Surface energy and work function of films with (110) faces that contain antimony

For 9 films with (110) faces that contain antimony, the surface energy and work function were calculated with r2SCAN. The program used was GPAW. The table below shows the results.

| crystal | crystal structure | film | surface energy (J/m²) | work function (eV) |
|---|---|---|---|---|
| SbO2(110) | C2/c | 7.9 Å | 1.2 | 6.540 |
| BSb(110) | zinc blende | 5.5 Å | 1.3 | 5.276 |
| ZnSnSb2(110) | I-42d | 6.7 Å | 0.6 | 4.751 |
| RhSb3(110) | Im-3 | 16.3 Å | 1.0 | 4.618 |
| TaFeSb(110) | half-Heusler | 6.2 Å | 2.2 | 4.181 |
| NbFeSb(110) | half-Heusler | 8.3 Å | 2.1 | 4.163 |
| MgCuSb(110) | half-Heusler | 10.9 Å | 0.8 | 4.001 |
| ZrCoSb(110) | half-Heusler | 6.5 Å | 1.9 | 3.962 |
| YPtSb(110) | half-Heusler | 11.5 Å | 1.2 | 3.603 |

Among these crystals, the work function ranges from 3.603 eV for YPtSb(110) to 6.540 eV for SbO2(110). The surface energy does not follow the work function in any clear way for these crystals.